**Calculated mean nearest-neighbour distance, density and net spin moment per atom for crystals that contain manganese**

We calculate the mean nearest-neighbour distance, density and net spin moment per atom of 8 crystals that contain manganese with optB88-vdW, using VASP, and collect the results below.

```
crystal,structure,mean nearest-neighbour distance (Å),density (g/cm³),net moment per atom (μB)
MnNi,Amm2,2.490,8.4,0.00
Sr2MnFeO6,Fm-3m,2.072,5.6,0.66
Mn3AlIr4,Im-3m,2.626,14.3,1.49
Mn3AlCo4,Im-3m,2.458,7.8,1.51
Mn3AlNi4,Im-3m,2.512,7.3,1.61
Mn3AlPt4,Im-3m,2.693,13.4,1.63
MnPt,P4/mmm,2.713,13.8,2.18
MnFe2Pt,P-6m2,2.632,11.1,2.26
```

Mn3AlIr4 has the highest density in the table, at 14.3 g/cm³, and Sr2MnFeO6 the lowest, at 5.6 g/cm³. The density and the mean nearest-neighbour distance mostly increase together across the table.

Mn3AlIr4 and Mn3AlPt4 go the other way. Mn3AlIr4 has the higher density, 14.3 g/cm³ against 13.4 g/cm³, and still its mean nearest-neighbour distance is smaller, 2.626 Å against 2.693 Å. Averaged over the 3 crystals that contain platinum, the density is 12.8 g/cm³. The other crystals average 8.7 g/cm³.